For 21 films with (100) faces that contain tin, the table gives the surface energy and mean nearest-neighbour distance as obtained from PET-OMAD-S calculations carried out with UPET 0.3.1.

```json
[
  {"crystal": "Si4Ge4SnC(100)", "crystal structure": "Imm2", "film": "5.7 Å", "surface energy (J/m²)": 0.95, "mean nearest-neighbour distance (Å)": 2.2391},
  {"crystal": "Cu2AuSn(100)", "crystal structure": "Ama2", "film": "4.3 Å", "surface energy (J/m²)": 0.98, "mean nearest-neighbour distance (Å)": 2.5876},
  {"crystal": "SnPb4Se5(100)", "crystal structure": "I4/mmm", "film": "8.5 Å", "surface energy (J/m²)": 0.33, "mean nearest-neighbour distance (Å)": 2.8448},
  {"crystal": "GeSnO4(100)", "crystal structure": "P-42_1m", "film": "9.2 Å", "surface energy (J/m²)": 1.11, "mean nearest-neighbour distance (Å)": 1.8963},
  {"crystal": "Na3Sn(100)", "crystal structure": "I4/mmm", "film": "7.2 Å", "surface energy (J/m²)": 0.29, "mean nearest-neighbour distance (Å)": 3.1513},
  {"crystal": "Sn4PbSe5(100)", "crystal structure": "I4/mmm", "film": "6.3 Å", "surface energy (J/m²)": 0.58, "mean nearest-neighbour distance (Å)": 2.8620},
  {"crystal": "SnO2(100)", "crystal structure": "P4_2/mnm", "film": "9.5 Å", "surface energy (J/m²)": 1.29, "mean nearest-neighbour distance (Å)": 2.0363},
  {"crystal": "LaCu2Sn2(100)", "crystal structure": "P4/nmm", "film": "9.0 Å", "surface energy (J/m²)": 0.84, "mean nearest-neighbour distance (Å)": 2.6788},
  {"crystal": "Sn2Pb3Te4Se(100)", "crystal structure": "I4mm", "film": "6.7 Å", "surface energy (J/m²)": 0.47, "mean nearest-neighbour distance (Å)": 2.8933},
  {"crystal": "Sn3TeSe2(100)", "crystal structure": "Immm", "film": "6.5 Å", "surface energy (J/m²)": 0.54, "mean nearest-neighbour distance (Å)": 2.8836},
  {"crystal": "SnP(100)", "crystal structure": "I4mm", "film": "5.8 Å", "surface energy (J/m²)": 0.81, "mean nearest-neighbour distance (Å)": 2.5928},
  {"crystal": "Cu2AgSn2(100)", "crystal structure": "C2/m", "film": "11.6 Å", "surface energy (J/m²)": 0.81, "mean nearest-neighbour distance (Å)": 2.6761},
  {"crystal": "ZnBeGeSnP4(100)", "crystal structure": "I-4", "film": "5.4 Å", "surface energy (J/m²)": 0.95, "mean nearest-neighbour distance (Å)": 2.2450},
  {"crystal": "Tl2SnPbTe4(100)", "crystal structure": "C2/m", "film": "14.8 Å", "surface energy (J/m²)": 0.33, "mean nearest-neighbour distance (Å)": 3.0702},
  {"crystal": "SnSiO4(100)", "crystal structure": "I-4", "film": "5.3 Å", "surface energy (J/m²)": 0.58, "mean nearest-neighbour distance (Å)": 1.7052},
  {"crystal": "Li2Sn5(100)", "crystal structure": "P4/mbm", "film": "15.3 Å", "surface energy (J/m²)": 0.48, "mean nearest-neighbour distance (Å)": 2.9792},
  {"crystal": "WGeSn(100)", "crystal structure": "C2/m", "film": "13.0 Å", "surface energy (J/m²)": 1.13, "mean nearest-neighbour distance (Å)": 2.7239},
  {"crystal": "Si2Ge3Sn6Pb(100)", "crystal structure": "C2", "film": "13.3 Å", "surface energy (J/m²)": 0.81, "mean nearest-neighbour distance (Å)": 2.6516},
  {"crystal": "HfSnS4(100)", "crystal structure": "P2_1", "film": "12.4 Å", "surface energy (J/m²)": 0.48, "mean nearest-neighbour distance (Å)": 2.4508},
  {"crystal": "SnBi(100)", "crystal structure": "I-4m2", "film": "18.6 Å", "surface energy (J/m²)": 0.30, "mean nearest-neighbour distance (Å)": 3.0750},
  {"crystal": "CuAu3Sn4(100)", "crystal structure": "C2/m", "film": "5.4 Å", "surface energy (J/m²)": 0.97, "mean nearest-neighbour distance (Å)": 2.6391}
]
```

Of the crystals listed, SnO2(100) has the highest surface energy, 1.29 J/m², and Na3Sn(100) the lowest, 0.29 J/m². On the whole, the surface energy is lower where the mean nearest-neighbour distance is larger. An exception is found in WGeSn(100) and SnSiO4(100), where the crystal with the larger mean nearest-neighbour distance, WGeSn(100) (2.7239 Å against 1.7052 Å), has the higher surface energy, 1.13 J/m² against 0.58 J/m². One more exception involves LaCu2Sn2(100) and HfSnS4(100). If we compare the two, the mean nearest-neighbour distance of LaCu2Sn2(100) is larger, 2.6788 Å against 2.4508 Å. Its surface energy, however, is higher: 0.84 J/m² for LaCu2Sn2(100) and 0.48 J/m² for HfSnS4(100). Taking the 5 crystals that contain germanium as one group and the rest as another, the mean surface energy comes to 0.99 J/m² and 0.63 J/m².